In a series of VASP calculations with PBE, the density of states near the Fermi level and Fermi velocity were determined for 7 crystals of space group Cm, and the table summarizes the outcome. All calculations start from crystal structures that had been relaxed beforehand with PBEsol. No calculation was needed for the mean atomic mass, which is obtained directly from the chemical formula.

| crystal | DOS within 0.2 eV of the Fermi level (states/eV per atom) | mean Fermi velocity (×10⁵ m/s) | mean atomic mass (u) |
|---|---|---|---|
| CoNiPt2 | 1.2 | 2.9 | 126.9 |
| In3Sn | 0.3 | 8.8 | 115.8 |
| NiCu2Pt | 0.9 | 2.8 | 95.2 |
| CoNiPd2 | 1.1 | 2.7 | 82.6 |
| NiCu2Ag | 0.5 | 5.1 | 73.4 |
| TiMoH | 0.7 | 3.5 | 48.3 |
| Al2CoNi | 0.5 | 3.3 | 42.9 |

Of all the crystals listed, In3Sn shows the highest Fermi velocity (8.8 ×10⁵ m/s) and CoNiPd2 the lowest (2.7 ×10⁵ m/s). The density of states near the Fermi level and the Fermi velocity broadly move in opposite directions, so that crystals whose density of states near the Fermi level is higher usually have a lower Fermi velocity. An exception to the trend appears when CoNiPt2 is compared with NiCu2Pt. The density of states near the Fermi level of CoNiPt2, 1.2 states/eV per atom, is higher than that of NiCu2Pt, 0.9 states/eV per atom, and still its Fermi velocity is higher, 2.9 ×10⁵ m/s against 2.8 ×10⁵ m/s. The mean Fermi velocity amounts to 3.0 ×10⁵ m/s among the 3 crystals that contain cobalt and to 5.0 ×10⁵ m/s among the remaining ones.